## Point defects in crystals that contain hafnium: maximum gap near the Fermi level and substitution energy

For 11 point defects in crystals that contain hafnium, the table gives the maximum gap near the Fermi level and substitution energy as obtained from r2SCAN+D3(BJ) calculations carried out with GPAW.

```
crystal     crystal structure                      defect  max. gap near the Fermi level (eV)  substitution energy (eV)
HfSnSe4                 P-3m1  Te-doped, cell of 24 atoms                               0.471                      0.89
HfSnS4                   P3m1  Sc-doped, cell of 24 atoms                               1.255                      0.79
HfTiS4                   P3m1  In-doped, cell of 24 atoms                               0.728                      3.68
Hf2Se3S                 P-3m1  As-doped, cell of 36 atoms                               0.640                      2.92
HfSnSe3S                 P3m1  Cl-doped, cell of 24 atoms                               0.475                     -0.22
ZrHfS4                  P-3m1  Se-doped, cell of 24 atoms                               1.150                      0.52
HfSeS                  P2_1/m  Te-doped, cell of 24 atoms                               0.901                      1.47
ZrHf2Se4S2                 Cm   N-doped, cell of 27 atoms                               1.131                      1.05
HfS2                CdI2 type  Rh-doped, cell of 27 atoms                               1.403                      5.17
Zr2HfS6                 P-3m1  Bi-doped, cell of 36 atoms                               1.014                      5.47
ZrHfSe2S2               P-3m1  Cl-doped, cell of 24 atoms                               0.865                     -0.43
```

The substitution energy does not follow the maximum gap near the Fermi level in any recognisable way here. The maximum gap near the Fermi level ranges from 0.471 eV for Te-doped HfSnSe4 to 1.403 eV for Rh-doped HfS2. The mean maximum gap near the Fermi level is 0.747 eV for the 6 crystals that contain selenium and 1.110 eV for all other crystals in the table. The defect energies refer to atoms exchanged with the pure elements, and the defects themselves are neutral.